Below are calculated values of the mean nearest-neighbour distance and surface energy for 10 films with (010) faces, obtained with PBEsol in VASP.

| crystal | crystal structure | film | mean nearest-neighbour distance (Å) | surface energy (J/m²) |
|---|---|---|---|---|
| NiAs2(010) | Pnnm | 8.6 Å | 2.3014 | 1.1 |
| CoB(010) | Pnma | 9.1 Å | 1.9323 | 3.5 |
| CoCuSi2(010) | Pmn2_1 | 15.5 Å | 2.2855 | 2.0 |
| Al2In3As4N(010) | R3m | 8.1 Å | 2.3808 | 0.5 |
| Zr2VN3(010) | Immm | 8.9 Å | 2.1319 | 1.4 |
| OsP2(010) | Pnnm | 8.8 Å | 2.2468 | 2.2 |
| Al3Cu(010) | R-3m | 8.4 Å | 2.5725 | 1.1 |
| ZrS2(010) | P2_1/c | 9.5 Å | 2.4526 | 1.1 |
| YNbO4(010) | C2/c | 5.5 Å | 1.9045 | 1.3 |
| Sr2PdO3(010) | Immm | 8.0 Å | 2.1510 | 1.2 |

There is a general tendency for the mean nearest-neighbour distance to be smaller where the surface energy is higher. OsP2(010) and YNbO4(010) run against this tendency. Although the surface energy of OsP2(010) is higher, 2.2 J/m² as against 1.3 J/m², its mean nearest-neighbour distance (2.2468 Å) is larger than that of YNbO4(010) (1.9045 Å). The highest surface energy in the table belongs to CoB(010), at 3.5 J/m², while Al2In3As4N(010) has the lowest, at 0.5 J/m².